## Crystals of space group P3m1 that contain nitrogen: density, mean nearest-neighbour distance, band gap and formation energy

This table gathers calculated density, mean nearest-neighbour distance, band gap and formation energy for 10 crystals of space group P3m1 that contain nitrogen. The calculations were done in VASP with revTPSS.

```
crystal	density (g/cm³)	mean nearest-neighbour distance (Å)	band gap (eV)	formation energy (eV/atom)
ScAlN2	3.31	1.946	3.07	-1.44
ScGaN2	4.53	1.996	1.95	-0.99
ScInN2	5.14	2.131	1.26	-0.76
YSc3In4N8	5.33	2.150	0.72	-0.75
Sc3GaIn4N8	5.42	2.101	0.70	-0.59
B2PN	3.15	1.696	0.20	-0.22
Ga2AsN	5.66	2.098	0.00	-0.07
HfTiCN	9.58	2.199	0.00	-1.25
B2SbN	5.49	1.784	0.00	0.80
Ga2SbN	6.39	2.248	0.00	-0.06
```

As a rule of thumb for this table, the band gap is smaller in crystals whose density is higher. Not every pair fits. ScInN2 has a density of 5.14 g/cm³ and B2PN one of 3.15 g/cm³, so the density of ScInN2 is higher, but the band gap of ScInN2 is larger: 1.26 eV, compared with 0.20 eV for B2PN. Among the crystals that contain scandium, 5 in all, the mean band gap is 1.54 eV, while the remaining crystals average 0.04 eV.